We calculated elastic constant C12 and shear modulus for 8 crystals of three elements with PET-OMAD-S in UPET, and the results are collected in the table below.

```
crystal,C12 (GPa),shear modulus (GPa)
Ti2VC3 (P-3m1),132,162
LiMgSb (half-Heusler),24,25
Mg2TeS (R3m),34,13
HfAlCu2 (Heusler),116,43
VSi3C4 (P3m1),116,123
Si4SnC5 (P3m1),101,143
Zn3Cu3P4 (P-43m),80,30
TiTa4Mo5 (P4/mmm),157,42
```

The highest elastic constant C12 in the table belongs to TiTa4Mo5, at 157 GPa, and the lowest to LiMgSb, at 24 GPa. In most cases a higher elastic constant C12 goes along with a higher shear modulus. TiTa4Mo5 and Si4SnC5 are a case where it does not hold. TiTa4Mo5 has 157 GPa for elastic constant C12 and Si4SnC5 has 101 GPa, yet the shear modulus of TiTa4Mo5 is lower, at 42 GPa against 143 GPa.